### Minimum direct gaps computed for crystals of three elements

For 8 crystals of three elements, the minimum direct gaps were calculated at the PBE level using CP2K 2026.2. The results are collected in the following table. These calculations start from structures relaxed with PBEsol. The mean atomic mass is not a result of the calculations. It follows directly from the chemical formula.

\begin{tabular}{lrrr}
\hline
crystal & structure & mean atomic mass (u) & minimum direct gap (eV) \\
\hline
Al2SbP & P3m1 & 52 & 0.28 \\
Al5InSb6 & C222 & 82 & 1.20 \\
ScAlO3 & R32 & 24 & 4.54 \\
YGa5N6 & Cm & 43 & 1.82 \\
ScAlN2 & P-4m2 & 25 & 2.94 \\
ScTaO4 & Cmmm & 48 & 2.61 \\
Al4GaAs5 & I-4 & 55 & 1.62 \\
Sn2CN4 & Aea2 & 44 & 1.96 \\
\hline
\end{tabular}

A larger minimum direct gap mostly goes with a lower mean atomic mass in this table. The trend does not hold for every pair. ScTaO4 has the larger minimum direct gap (2.61 eV against 1.82 eV), yet its mean atomic mass is higher than that of YGa5N6 (48 u against 43 u). At one end of the minimum direct gap range stands ScAlO3 with 4.54 eV. At the other end stands Al2SbP with 0.28 eV.